**Table of work function and density of states near the Fermi level for films that contain boron**

For 10 films that contain boron, the table gives work function and density of states near the Fermi level as calculated with PBE in CP2K 2026.2. Relaxation of the structures was done separately, with PBEsol.

| crystal | crystal structure | film | work function (eV) | DOS within 0.2 eV of the Fermi level (states/eV per atom) |
|---|---|---|---|---|
| Fe2B(101) | I4/mcm | 4.8 Å | 3.97 | 0.783 |
| YB2(11-20) | P6/mmm | 6.5 Å | 2.99 | 0.612 |
| V2Mn5Fe3B10(100) | – | 7 Å, V at the surface | 4.33 | 0.597 |
| HfTiB2(100) | Pmn2_1 | 7.8 Å | 3.79 | 0.572 |
| MnFeB2(010) | Pmc2_1 | 12.1 Å | 4.61 | 0.531 |
| TiB2(11-20) | P6/mmm | 10.6 Å | 4.71 | 0.452 |
| NbMoB4(11-20) | P6/mmm | 9.2 Å | 5.24 | 0.448 |
| FeB4(010) | Pnnm | 5.3 Å | 5.88 | 0.386 |
| NiB(001) | Cmcm | 5.9 Å | 5.11 | 0.325 |
| RhB(10-10) | NiAs type | 11.6 Å | 4.40 | 0.195 |

Density of states near the Fermi level and work function tend to move in opposite directions, a higher density of states near the Fermi level mostly paired with a smaller work function. NbMoB4(11-20) and RhB(10-10) run against this: NbMoB4(11-20) has the higher density of states near the Fermi level (0.448 states/eV per atom against 0.195 states/eV per atom), yet its work function is larger (5.24 eV against 4.40 eV). At 5.88 eV, the work function of FeB4(010) is the largest in the table. At 2.99 eV, that of YB2(11-20) is the smallest.